Table of minimum direct gap and effective electron mass for crystals of three elements

For 10 crystals of three elements, the minimum direct gap and effective electron mass were calculated with BLYP in Quantum ESPRESSO and are given in the table. The crystal structures had been relaxed beforehand with a different method, PBEsol. The mean atomic mass is fixed by the formula of each crystal.

| crystal | structure | mean atomic mass (u) | minimum direct gap (eV) | electron mass (mₑ) |
|---|---|---|---|---|
| Al4SbAs3 | Cm | 56.8 | 1.103 | 0.12 |
| NbPO5 | P4/nmm | 29.1 | 3.644 | 1.79 |
| ZrSO | P-4m2 | 46.4 | 1.518 | 1.14 |
| In2CdS4 | spinel | 67.2 | 1.327 | 0.11 |
| NbAsO5 | P4/nmm | 35.4 | 3.446 | 0.48 |
| ScInN2 | R-3m | 46.9 | 2.602 | 0.74 |
| ZnTeO4 | F-43m | 42.8 | 1.706 | 0.28 |
| Si3Ge3N8 | R3 | 29.6 | 3.228 | 0.38 |
| Mg2SiO4 | spinel | 20.1 | 5.316 | 0.40 |
| MgIn2S4 | spinel | 54.6 | 1.831 | 0.40 |

The mean atomic mass tends to fall as the minimum direct gap rises across the table. An exception appears when ScInN2 is compared with ZnTeO4. With a minimum direct gap of 2.602 eV against 1.706 eV, ScInN2 has the larger minimum direct gap, while its mean atomic mass (46.9 u) is higher than that of ZnTeO4 (42.8 u). The tendency likewise fails for MgIn2S4 and ZrSO. With 1.831 eV, MgIn2S4 exceeds ZrSO (1.518 eV) in minimum direct gap, yet the mean atomic mass of MgIn2S4 (54.6 u) is higher than that of ZrSO (46.4 u). Of all entries, Mg2SiO4 has the largest minimum direct gap (5.316 eV) and Al4SbAs3 the smallest minimum direct gap (1.103 eV). Averaged over the 3 crystals that contain sulfur, the minimum direct gap is 1.559 eV. The remaining crystals average 3.006 eV.